Survey of electron affinity and ionisation energy across films that contain germanium

We consider 9 films that contain germanium. Their electron affinity and ionisation energy were computed in VASP 6.6.1 at the r2SCAN+rVV10 level and are listed below. The crystal structures had been relaxed beforehand with PBEsol.

```
crystal           crystal structure                               film  electron affinity (eV)  ionisation energy (eV)
SiGeO4(010)                    Cmmm                             15.3 Å                   5.351                   8.037
Ge2Sn2F(0001)                     –   14 Å, H-capped, F at the surface                   7.435                   7.493
Ge2Sn2Cl(0001)                    –  14 Å, H-capped, Cl at the surface                   6.180                   6.299
Ge2Sn2Br(0001)                    –  14 Å, H-capped, Br at the surface                   5.743                   5.851
Ge3TeSeS(010)                    Cm                              7.9 Å                   4.073                   4.971
Ge2SnSe2S(11-20)               P3m1                              7.9 Å                   3.988                   4.944
Ge3Sn(11-20)                    R3m                    6.3 Å, H-capped                   3.477                   4.767
SiGe(110)               zinc blende                    9.8 Å, H-capped                   3.375                   4.650
GeSnTeSe(11-20)                 R3m                              6.3 Å                   4.187                   4.614
```

The electron affinity reaches its maximum for Ge2Sn2F(0001) and its minimum for SiGe(110). The two values are 7.435 eV and 3.375 eV. Crystals with a higher ionisation energy tend to have a larger electron affinity as well. The rule is not strict. Compare SiGeO4(010) and Ge2Sn2Cl(0001). The ionisation energy of SiGeO4(010) is higher, at 8.037 eV against 6.299 eV. Yet its electron affinity is smaller: 5.351 eV against 6.180 eV. Ge2SnSe2S(11-20) is a further exception. Its ionisation energy is higher than that of GeSnTeSe(11-20), 4.944 eV against 4.614 eV. Yet its electron affinity is smaller, 3.988 eV against 4.187 eV.